**Summary of minimum optical phonon frequency, lattice parameter a and formation energy for crystals with the Heusler structure**

For 10 crystals with the Heusler structure we calculated the minimum optical phonon frequency, lattice parameter a and formation energy with SevenNet-l3i5, running SevenNet, and the results are summarised below. The mean atomic mass column is derived from the formula and is not a result of the runs.

| crystal | min. optical phonon at Γ (cm⁻¹) | mean atomic mass (u) | a (Å) | formation energy (eV/atom) |
|---|---|---|---|---|
| Ru2SiAs | 103.0 | 76.29 | 5.999 | -0.224 |
| MnCo2Si | 170.2 | 50.22 | 5.632 | -0.458 |
| TlFeCo2 | 127.3 | 94.52 | 6.048 | 0.325 |
| Cu2AuSn | 70.2 | 110.69 | 6.374 | 0.004 |
| FeRu2Si | 150.3 | 71.52 | 5.915 | -0.386 |
| Co2PtGe | 123.9 | 96.39 | 5.896 | -0.094 |
| CoAg2Ru | 55.2 | 93.94 | 6.272 | 0.740 |
| ZnAg2Ge | 65.9 | 88.44 | 6.574 | 0.109 |
| Ni2PdSn | 132.4 | 85.63 | 6.098 | -0.230 |
| CuPd2Ge | 103.0 | 87.25 | 6.124 | -0.348 |

At the top end, MnCo2Si reaches a minimum optical phonon frequency of 170.2 cm⁻¹, and at the bottom end CoAg2Ru has 55.2 cm⁻¹. The minimum optical phonon frequency generally runs against the lattice parameter a: where one is larger, the other is usually lower. Compare Ni2PdSn and Ru2SiAs: 6.098 Å against 5.999 Å for the lattice parameter a, but 132.4 cm⁻¹ against 103.0 cm⁻¹ for the minimum optical phonon frequency, so the minimum optical phonon frequency of Ni2PdSn is higher despite its larger lattice parameter a. Of the crystals listed, 3 contain silicon. Their mean minimum optical phonon frequency is 141.2 cm⁻¹, compared with 96.8 cm⁻¹ for the rest.